Computed band gap and electron affinity of films with (110) faces

For 8 films with (110) faces, band gap and electron affinity were computed with RPBE+D3, using GPAW, and are collected below. Structures were relaxed beforehand with PBEsol.

```
crystal,crystal structure,film,band gap (eV),electron affinity (eV)
In2SbP(110),–,"8 Å, Sb at the surface",0.6,3.569
MgO(110),rock salt,13.4 Å,2.2,2.332
InP(110),–,"8 Å, P at the surface",1.4,3.764
SiO2(110),I-42d,7.1 Å,4.2,3.536
InAs(110),zinc blende,6.5 Å,0.4,4.350
Rb3I2Br(110),P4/mmm,9.1 Å,3.4,1.544
BaTe(110),rock salt,19.7 Å,1.3,2.505
AlSb(110),zinc blende,17.4 Å,0.7,4.080
```

There is a general tendency for a larger band gap to come with a smaller electron affinity. An exception is SiO2(110) against MgO(110). Its band gap is larger (4.2 eV against 2.2 eV), yet its electron affinity is larger (3.536 eV against 2.332 eV). Mean band gap: 0.8 eV for the 3 crystals that contain indium, 2.4 eV for all others.